### Table of band gaps for crystals of space group P6_3/m

This table holds calculated band gaps for 6 crystals of space group P6_3/m. The method is WC, the program FLEUR. Before these calculations, all structures had been relaxed with r2SCAN. The mean atomic mass follows directly from each formula.

```json
[
  {"crystal": "Si3N4", "mean atomic mass (u)": 20, "band gap (eV)": 4.22},
  {"crystal": "YCl3", "mean atomic mass (u)": 49, "band gap (eV)": 3.89},
  {"crystal": "LaCl3", "mean atomic mass (u)": 61, "band gap (eV)": 3.77},
  {"crystal": "BiCl3", "mean atomic mass (u)": 79, "band gap (eV)": 2.93},
  {"crystal": "Nb3Se4", "mean atomic mass (u)": 85, "band gap (eV)": 0.00},
  {"crystal": "Nb3Te4", "mean atomic mass (u)": 113, "band gap (eV)": 0.00}
]
```

For the 3 crystals that contain chlorine, the mean band gap is 3.53 eV. For the rest it is 1.41 eV. Mean atomic mass and band gap tend to move in opposite directions, a higher mean atomic mass mostly paired with a smaller band gap.